# Elastic constant C13 and minimum optical phonon frequency of crystals that contain germanium: calculated values

For 14 crystals that contain germanium I computed the elastic constant C13 and minimum optical phonon frequency with SevenNet-0 in SevenNet. The table gives the results.

| crystal | C13 (GPa) | min. optical phonon at Γ (cm⁻¹) |
|---|---|---|
| Sr2Ge (P6_3/mmc) | 17.88 | 14.2 |
| CaLi4CdGe2 (R-3m) | 20.50 | -41.6 |
| BaIn2AuGe (I4mm) | 34.33 | 32.2 |
| TaSi4Ge5 (I-4m2) | 81.92 | 27.5 |
| Co3Pt2Si3Ge2 (P3m1) | 105.42 | 37.3 |
| Pd4SiGe (P-6m2) | 130.86 | -56.0 |
| Zr3Co3Si2Ge (P-62m) | 132.84 | 98.5 |
| NiPd2IrGe2 (P-4m2) | 139.90 | 41.2 |
| GeO2 (rutile) | 148.74 | 158.7 |
| MoSiGe (I4mm) | 149.33 | 120.5 |
| TiMoGe (R3m) | 151.73 | 139.3 |
| Ni4Si3Ge (R3) | 153.06 | 93.5 |
| W3MoSi7Ge (I4mm) | 163.04 | 65.8 |
| CoWGe (P-62m) | 220.57 | 40.3 |

At the top of the range in elastic constant C13 is CoWGe with 220.57 GPa, at the bottom Sr2Ge with 17.88 GPa. Crystals with a higher minimum optical phonon frequency mostly have a higher elastic constant C13 as well. An exception to this tendency: GeO2 has a minimum optical phonon frequency of 158.7 cm⁻¹, above the 40.3 cm⁻¹ of CoWGe, but its elastic constant C13 (148.74 GPa) is lower than that of CoWGe (220.57 GPa).

A reminder on reading the table: I write imaginary phonon frequencies with a minus sign, and a structure with any of them is not stable in this form.